## Calculated volume per atom, band gap, density and bulk modulus for crystals that contain copper

For each of 7 crystals that contain copper, the following table gives the volume per atom, band gap, density and bulk modulus as calculated with optB88-vdW in SIESTA 5.4.2.

```
crystal              volume per atom (Å³)  band gap (eV)  density (g/cm³)  bulk modulus (GPa)
InCuBr4 (C2/m)                       27.8           0.29              4.9                  22
InCuCl4 (C2/m)                       23.6           0.42              3.8                  25
VCu3SeS3 (R3m)                       20.2           0.95              4.3                  45
NaCu2 (cubic Laves)                  15.5           0.00              5.4                  68
SrCuO2 (P4/mmm)                      13.6           0.00              5.6                 113
Cu2O (Pn-3m)                         13.3           0.51              6.0                 114
V6NiCu (Pm-3)                        12.9           0.00              6.9                 197
```

Without exception, the order of the entries by bulk modulus is the opposite of their order by volume per atom. With 197 GPa, V6NiCu shows the highest bulk modulus in the table, while the lowest bulk modulus, 22 GPa, belongs to InCuBr4.